The table below lists the work function, surface energy, mean nearest-neighbour distance and density of states near the Fermi level of 13 films that contain nitrogen, which I calculated with r2SCAN in the unnamed code.

\begin{tabular}{lrrrrrr}
\hline
crystal & crystal structure & film & work function (eV) & surface energy (J/m²) & mean nearest-neighbour distance (Å) & DOS within 0.2 eV of the Fermi level (states/eV per atom) \\
\hline
Nb2N3(10-10) & P-3m1 & 7.8 Å & 3.7 & 2.1 & 1.80 & 0.22 \\
Cr2N(10-10) & P-31m & 8.2 Å & 4.3 & 2.6 & 1.87 & 0.76 \\
Ti2CN(10-10) & R-3m & 4.3 Å & 4.0 & 3.5 & 1.96 & 0.47 \\
RuWN(100) & P4/nmm & 4.2 Å & 4.7 & 2.3 & 2.00 & 0.63 \\
NbN(110) & zinc blende & 11.8 Å & 4.3 & 0.6 & 2.02 & 0.49 \\
TiMoN(100) & Imma & 8.3 Å & 3.5 & 2.1 & 2.02 & 0.60 \\
Ti2N(110) & rutile & 10.4 Å & 3.6 & 2.6 & 2.04 & 0.72 \\
ZrTa2N3(10-10) & P-62m & 9.2 Å & 4.9 & 3.0 & 2.06 & 0.34 \\
Re3N(11-20) & P-6m2 & 5.6 Å & 4.6 & 3.8 & 2.13 & 0.54 \\
Hf3N2(11-20) & R-3m & 8.0 Å & 3.2 & 2.7 & 2.15 & 0.55 \\
Zr3HfN4(100) & Imm2 & 7.9 Å & 3.9 & 2.6 & 2.16 & 0.50 \\
Ti2AlN(11-20) & P6\_3/mmc & 7.5 Å & 3.3 & 2.4 & 2.19 & 0.60 \\
Sc2CN(110) & P4/mmm & 9.2 Å & 4.2 & 1.4 & 2.24 & 0.48 \\
\hline
\end{tabular}

If we sort the table by mean nearest-neighbour distance, Nb2N3(10-10) comes at one end with 1.80 Å and Sc2CN(110) at the other with 2.24 Å. A plot of mean nearest-neighbour distance against work function for these crystals would show no clear trend.